## The surface energy, ionisation energy and minimum direct gap of films that contain germanium from calculation

The following table reports calculated values of the surface energy, ionisation energy and minimum direct gap for 13 films that contain germanium, obtained at the r2SCAN level in VASP.

| crystal | crystal structure | film | surface energy (J/m²) | ionisation energy (eV) | minimum direct gap (eV) |
|---|---|---|---|---|---|
| BaGeO3(001) | P2_12_12_1 | 19.3 Å | 0.420 | 5.433 | 4.11 |
| MgGeP2(010) | Pna2_1 | 12.2 Å | 0.703 | 5.697 | 1.90 |
| HfGeN2O(010) | Cc | 12.3 Å | 1.549 | 4.992 | 2.34 |
| GeSnO4(001) | I4_1/a | 5.4 Å | 0.820 | 8.108 | 2.07 |
| Ge3N4(0001) | P6_3/m | 7.7 Å | 2.290 | 6.176 | 1.15 |
| GeSn4Te4Se(11-20) | R3m | 8.7 Å | 0.214 | 4.803 | 1.01 |
| GeO2(100) | rutile | 11.1 Å | 1.227 | 8.805 | 2.80 |
| Ti2Pt2SiGe(11-20) | R3m | 8.3 Å | 2.187 | 4.320 | 0.17 |
| SiGeO4(110) | C222_1 | 15.0 Å | 1.142 | 8.621 | 5.02 |
| Si3Ge4C(11-20) | P3m1 | 3.7 Å | 0.618 | 5.018 | 1.00 |
| ZnGeN2(11-20) | R3m | 9.6 Å | 1.313 | 5.421 | 0.51 |
| Si2Ge2SnC(11-20) | P3m1 | 7.6 Å | 1.245 | 4.838 | 0.20 |
| Ge2BiSbTe5(010) | Cm | 12.1 Å | 0.132 | 4.724 | 0.77 |

The largest minimum direct gap in the set belongs to SiGeO4(110) (5.02 eV), and the smallest to Ti2Pt2SiGe(11-20) (0.17 eV). On the whole, the minimum direct gap and the ionisation energy rise together: where the minimum direct gap is larger, the ionisation energy is usually higher too. One pair that goes against it is BaGeO3(001) and GeSnO4(001). Although BaGeO3(001) has the larger minimum direct gap, 4.11 eV compared with 2.07 eV, its ionisation energy of 5.433 eV is lower than the 8.108 eV of GeSnO4(001). Those 5 crystals in the table that contain oxygen show a mean minimum direct gap of 3.27 eV, the rest one of 0.84 eV.